The table below gives the mean nearest-neighbour distance and density of 14 crystals of three elements, calculated with PBE+D3(BJ) in SIESTA 5.4.2. The mean atomic mass in the table is not a calculated result. It follows directly from the chemical formula.

```
crystal   structure  mean nearest-neighbour distance (Å)  density (g/cm³)  mean atomic mass (u)
Hg7Se6S        Imm2                                2.637              7.8                 136.4
Ga2BiAs       P-4m2                                2.582              6.3                 105.8
Ge3Sn8C3         Cm                                2.334              5.9                  86.0
MgCdO2       P4/mmm                                2.275              5.9                  42.2
Zn3CdO4          Cm                                2.014              5.9                  46.6
RbAgO        I4/mmm                                2.326              4.8                  69.8
AlInAs2       P-4m2                                2.520              4.7                  72.9
MgZn3O4        Amm2                                1.958              4.7                  35.6
ZnCd3S4          Cm                                2.445              4.6                  66.4
Zn3SeS2        P3m1                                2.362              4.5                  56.5
CdZnS2          R3m                                2.398              4.5                  60.5
AlGa3P4       P-43m                                2.366              3.6                  45.0
Al2SbP         P3m1                                2.457              3.5                  51.7
AlBP2         P-4m2                                2.118              2.6                  24.9
```

As a rule, the crystals with a higher mean atomic mass also have a larger mean nearest-neighbour distance, though the rule is not strict. A counterexample is Ge3Sn8C3, which has a higher mean atomic mass than Al2SbP (86.0 u against 51.7 u) and still a mean nearest-neighbour distance that is smaller (2.334 Å against 2.457 Å). The mean nearest-neighbour distance runs from 1.958 Å for MgZn3O4 up to 2.637 Å for Hg7Se6S.